# Calculated Debye temperature, elastic constant C44, Young's modulus and mean nearest-neighbour distance of crystals that contain silver

For 6 crystals that contain silver I computed the Debye temperature, elastic constant C44, Young's modulus and mean nearest-neighbour distance with optB88-vdW in SIESTA 5.4.2. The table gives the results.

```
crystal             elastic Debye temperature (K)  C44 (GPa)  Young's modulus (GPa)  mean nearest-neighbour distance (Å)
MgAg (CsCl type)                            285.6         50                  79.65                                2.877
LaAg (CsCl type)                            170.4         27                  48.04                                3.287
BaAgAs (P-6m2)                              238.2         24                  75.90                                2.951
Mg2InAgSe4 (I-42m)                          191.7         19                  35.97                                2.612
Cs2InAgBr6 (Fm-3m)                          152.8          9                  27.46                                2.988
Cs2AgBiBr6 (Fm-3m)                          143.1          7                  25.81                                3.067
```

Broadly, the elastic constant C44 rises with the Young's modulus across the table, though not in every case. This does not hold for BaAgAs and LaAg. With 75.90 GPa against 48.04 GPa, BaAgAs has the higher Young's modulus, yet its elastic constant C44 is lower: 24 GPa against 27 GPa. The highest elastic constant C44 I found is that of MgAg (50 GPa). The lowest elastic constant C44 is that of Cs2AgBiBr6 (7 GPa).